Using LAMMPS at the EAM level, the density and volume per atom were obtained for 6 crystals of the CsCl type that contain gold. They are listed below. The mean atomic mass column is obtained from the formula, not from the calculations.

```
crystal  density (g/cm³)  mean atomic mass (u)  volume per atom (Å³)
TiAu               11.25                 122.4                18.070
TaAu               17.02                 189.0                18.434
AgAu               14.75                 152.4                17.163
AlAu               10.59                 112.0                17.551
CuAu               14.92                 130.3                14.496
AuPd               15.65                 151.7                16.090
```

In this table the volume per atom and the mean atomic mass show no clear relation. At 18.434 Å³, the volume per atom of TaAu is the largest in the table. That of CuAu, 14.496 Å³, is the smallest.